Calculated density and mean nearest-neighbour distance across crystals that contain hafnium

Using SevenNet 0.13.0 with SevenNet-0, we calculated the density and mean nearest-neighbour distance of 10 crystals that contain hafnium, and the results are collected in the table. Values of mean atomic mass follow from the formula alone.

\begin{tabular}{lrrrr}
\hline
crystal & structure & density (g/cm³) & mean atomic mass (u) & mean nearest-neighbour distance (Å) \\
\hline
ZrHf5N2 & C2 & 11.84 & 126 & 2.245 \\
HfO2 & Pbca & 10.00 & 70 & 2.099 \\
Hf3Co4Ni2Si6 & F222 & 8.68 & 70 & 2.368 \\
HfSiO4 & Cmmm & 7.28 & 45 & 1.851 \\
HfTiSn2O6 & Pmm2 & 6.62 & 56 & 2.011 \\
Sr2HfNbO6 & I4/m & 6.56 & 54 & 2.181 \\
HfTiSiSnO8 & I-4m2 & 5.96 & 42 & 1.835 \\
ZrHfTi2O8 & C222 & 5.18 & 41 & 2.000 \\
ZrHf2TiS8 & I-42m & 5.18 & 63 & 2.478 \\
ZrHfO4 & Pmc2\_1 & 4.29 & 56 & 2.010 \\
\hline
\end{tabular}

As a rule, though not always, the entries with a higher mean atomic mass also show a larger mean nearest-neighbour distance. ZrHf5N2 and ZrHf2TiS8 run against this tendency: ZrHf5N2 has the higher mean atomic mass of the two (126 u against 63 u), yet its mean nearest-neighbour distance is smaller (2.245 Å against 2.478 Å). At 2.478 Å, the mean nearest-neighbour distance of ZrHf2TiS8 is the largest listed. HfTiSiSnO8 sits at the other end with 1.835 Å.